**A table of mean nearest-neighbour distance, lattice parameter c, lattice parameter b and band gap for crystals of space group Pmmn that contain bromine**

Every value in the table below is a calculated one: GPAW was used with PBE+D3(BJ) to obtain the mean nearest-neighbour distance, lattice parameter c, lattice parameter b and band gap of 7 crystals of space group Pmmn that contain bromine.

| crystal | mean nearest-neighbour distance (Å) | c (Å) | b (Å) | band gap (eV) |
|---|---|---|---|---|
| GaSBr | 2.46 | 7.700 | 5.041 | 1.412 |
| ZrBrN | 2.34 | 8.654 | 4.096 | 1.812 |
| HfBrN | 2.33 | 8.604 | 4.127 | 2.107 |
| TiBrN | 2.20 | 8.242 | 3.927 | 0.605 |
| InBrO | 2.33 | 8.691 | 4.084 | 2.089 |
| TiBrO | 2.20 | 7.873 | 4.018 | 0.000 |
| TiPBr | 2.48 | 7.557 | 4.837 | 0.000 |

GaSBr stands out with the largest lattice parameter b in the table (5.041 Å), while the smallest lattice parameter b belongs to TiBrN (3.927 Å). The mean nearest-neighbour distance follows the lattice parameter b fairly well here. In most pairs of crystals, the one with the larger lattice parameter b also has the larger mean nearest-neighbour distance. GaSBr and TiPBr are an example that does not fit. Although the lattice parameter b of GaSBr is larger (5.041 Å, versus 4.837 Å for TiPBr), its mean nearest-neighbour distance is smaller (2.46 Å, versus 2.48 Å). It helps to split the table in two. Of the crystals, 3 contain nitrogen, and their mean lattice parameter b is 4.050 Å, whereas the other crystals have a mean of 4.495 Å. The series TiBrN 3.927 Å, ZrBrN 4.096 Å, HfBrN 4.127 Å shows a group trend: as the element that changes moves down its group, the lattice parameter b grows step by step.